Below are 10 crystals of space group I-4m2 with their elastic constant C33, elastic constant C13 and minimum optical phonon frequency, all calculated with LDA using CP2K.

| crystal | C33 (GPa) | C13 (GPa) | min. optical phonon at Γ (cm⁻¹) |
|---|---|---|---|
| Si2SnC3 | 332 | 126 | 199.04 |
| Al2InP2N | 116 | 78 | 81.91 |
| Zn5TeSe2S2 | 97 | 59 | 51.39 |
| Al2InAsP2 | 113 | 59 | 79.33 |
| Al3As2P | 119 | 59 | 92.37 |
| Hg5Se2S3 | 71 | 56 | 17.05 |
| AlGa2As3 | 115 | 53 | 73.36 |
| GaIn2As2P | 100 | 51 | 58.13 |
| Al2GaSb3 | 87 | 41 | 56.66 |
| ScBSe3 | 172 | 36 | 38.31 |

The highest minimum optical phonon frequency belongs to Si2SnC3, at 199.04 cm⁻¹, and the lowest minimum optical phonon frequency to Hg5Se2S3, at 17.05 cm⁻¹. Where the elastic constant C13 is higher, the minimum optical phonon frequency tends to be higher as well. Compare Zn5TeSe2S2 and AlGa2As3: Zn5TeSe2S2 has the higher elastic constant C13 (59 GPa, 53 GPa), but the lower minimum optical phonon frequency (51.39 cm⁻¹, 73.36 cm⁻¹). Averaged over the 3 crystals that contain selenium, the minimum optical phonon frequency is 35.58 cm⁻¹, against 91.54 cm⁻¹ for the others.